We begin with a table of 10 crystals of space group P-3m1 that contain sulfur and their Debye temperature, elastic constant C33 and mean nearest-neighbour distance. The values come from calculations with PBEsol, carried out in the unnamed plane-wave code. We should keep in mind that the mean atomic mass is taken from the formula. It is not a calculated result.

```json
[
  {"crystal": "Ba2MgS3", "elastic Debye temperature (K)": 261, "mean atomic mass (u)": 65.9, "C33 (GPa)": 89, "mean nearest-neighbour distance (Å)": 2.9315},
  {"crystal": "Sn3SeS2", "elastic Debye temperature (K)": 266, "mean atomic mass (u)": 83.2, "C33 (GPa)": 80, "mean nearest-neighbour distance (Å)": 2.8922},
  {"crystal": "MgPb2SeS2", "elastic Debye temperature (K)": 246, "mean atomic mass (u)": 97.0, "C33 (GPa)": 99, "mean nearest-neighbour distance (Å)": 2.8321},
  {"crystal": "Sr2MgS3", "elastic Debye temperature (K)": 358, "mean atomic mass (u)": 49.3, "C33 (GPa)": 103, "mean nearest-neighbour distance (Å)": 2.8224},
  {"crystal": "Sc3Sb2S", "elastic Debye temperature (K)": 351, "mean atomic mass (u)": 68.4, "C33 (GPa)": 128, "mean nearest-neighbour distance (Å)": 2.7553},
  {"crystal": "Cd2SnS3", "elastic Debye temperature (K)": 279, "mean atomic mass (u)": 73.3, "C33 (GPa)": 107, "mean nearest-neighbour distance (Å)": 2.7372},
  {"crystal": "Cd3SeS2", "elastic Debye temperature (K)": 283, "mean atomic mass (u)": 80.1, "C33 (GPa)": 121, "mean nearest-neighbour distance (Å)": 2.7250},
  {"crystal": "Ce2ZrS6", "elastic Debye temperature (K)": 273, "mean atomic mass (u)": 62.6, "C33 (GPa)": 94, "mean nearest-neighbour distance (Å)": 2.6962},
  {"crystal": "Ge3SeS2", "elastic Debye temperature (K)": 389, "mean atomic mass (u)": 60.2, "C33 (GPa)": 115, "mean nearest-neighbour distance (Å)": 2.6934},
  {"crystal": "Mg2SnS3", "elastic Debye temperature (K)": 401, "mean atomic mass (u)": 43.9, "C33 (GPa)": 126, "mean nearest-neighbour distance (Å)": 2.6587}
]
```

Of all the crystals listed, Sc3Sb2S has the highest elastic constant C33, at 128 GPa. The lowest elastic constant C33 belongs to Sn3SeS2, at 80 GPa. There is a tendency in the table for the Debye temperature to be higher where the elastic constant C33 is higher. An exception is MgPb2SeS2. Its elastic constant C33 (99 GPa) is higher than that of Sn3SeS2 (80 GPa), while its Debye temperature (246 K) is lower than that of Sn3SeS2 (266 K).